The following table presents calculated values of the band gaps for 7 crystals that contain zinc. The calculations were performed in VASP with revTPSS. Prior to these calculations, the crystal structures were relaxed with r2SCAN. The mean atomic mass listed in the table is not a result of the calculations but follows directly from the chemical formula.

```
crystal               mean atomic mass (u)  band gap (eV)
ZnCd5O6 (P2/m)                          60           0.00
Mg2ZnCd3O6 (P2/m)                       46           0.18
Zn3SiGe2N6 (C2/m)                       38           1.28
LaZn3SiPb (P6_3/mmc)                    95           0.00
Zn3P2 (Pn-3m)                           52           0.00
Zn2PHO5 (P-1)                           27           3.53
MgZn5O6 (C222)                          37           1.02
```

As a general tendency, rather than a rule, the crystals with a larger band gap are those with a lower mean atomic mass. Compared with MgZn5O6, Zn3SiGe2N6 has the larger band gap (1.28 eV against 1.02 eV) and nevertheless the higher mean atomic mass (38 u against 37 u), contrary to the tendency.